For 10 sheets that contain tungsten, the energy above the bulk, layer spacing, mean nearest-neighbour distance and band gap were calculated with rev-vdW-DF2 in VASP, and the results are collected in the following table.

| crystal | form | energy above the bulk (J/m²) | layer spacing (Å) | mean nearest-neighbour distance (Å) | band gap (eV) |
|---|---|---|---|---|---|
| WMoTe3S | 2 layers | 0.37 | 7.00 | 2.5737 | 0.637 |
| W3TeSe2S3 | 2 layers | 0.44 | 6.57 | 2.4845 | 0.551 |
| W2SeS3 | 3 layers | 0.39 | 6.31 | 2.4348 | 0.947 |
| W3MoSeS7 | 2 layers | 0.38 | 6.26 | 2.4226 | 1.212 |
| W2MoS6 | 2 layers | 0.38 | 6.19 | 2.4130 | 1.323 |
| ReWMo2S8 | 2 layers | 0.42 | 6.15 | 2.4073 | 0.000 |
| ReWMoS6 | 2 layers | 0.42 | 6.13 | 2.3951 | 0.000 |
| PdWO4 | 2 layers | 0.34 | 4.10 | 1.9486 | 0.000 |
| ReWO6 | 2 layers | 0.38 | 7.15 | 1.8180 | 0.000 |
| WMoO6 | 3 layers | 0.31 | 7.40 | 1.8106 | 0.000 |

The crystals W2MoS6 and ReWMoS6 have nearly the same mean nearest-neighbour distance (2.4130 Å and 2.3951 Å), yet their band gaps differ clearly (1.323 eV and 0.000 eV). Crystals with a larger mean nearest-neighbour distance tend to have a larger band gap as well. The tendency does not hold for WMoTe3S and W2MoS6. Here WMoTe3S has the larger mean nearest-neighbour distance (2.5737 Å, against 2.4130 Å for W2MoS6), but its band gap, 0.637 eV, is smaller than the 1.323 eV found for W2MoS6. Averaged over the 3 crystals that contain rhenium, the band gap amounts to 0.000 eV. For the rest of the table the corresponding mean is 0.667 eV.